Using PBEsol as implemented in VASP, we computed the formation energy, volume per atom and density of 9 crystals of three elements. The table below summarizes these values. The mean atomic mass is included for reference and is obtained from the formula alone, not from the calculations.

| crystal | formation energy (eV/atom) | volume per atom (Å³) | density (g/cm³) | mean atomic mass (u) |
|---|---|---|---|---|
| In2Pt8Te (P4/mmm) | -0.300 | 16.847 | 17.185 | 174.4 |
| SrSnPb (P6_3/mmc) | -0.435 | 33.468 | 6.839 | 137.8 |
| Al5CuAu4 (P-6m2) | -0.213 | 16.010 | 10.230 | 98.6 |
| GaInAs2 (Fd-3m) | -0.045 | 20.629 | 6.729 | 83.6 |
| Al3Rh2Ir (C2/m) | -1.046 | 13.215 | 10.031 | 79.8 |
| NbV4Mo (F-43m) | -0.042 | 14.305 | 7.596 | 65.4 |
| Sr3Pt2O7 (C2/m) | -1.753 | 13.418 | 7.890 | 63.8 |
| Co3Ni2Si10 (I4/mmm) | -0.567 | 12.611 | 5.048 | 38.3 |
| MgZnO2 (Imma) | -2.108 | 9.553 | 5.288 | 30.4 |

The largest volume per atom in the table belongs to SrSnPb (33.468 Å³), and the smallest belongs to MgZnO2 (9.553 Å³). Crystals with a larger volume per atom tend to have a higher mean atomic mass as well. The trend does not hold for SrSnPb and In2Pt8Te. Although the volume per atom of SrSnPb, 33.468 Å³, is larger than that of In2Pt8Te, 16.847 Å³, its mean atomic mass is lower, at 137.8 u against 174.4 u.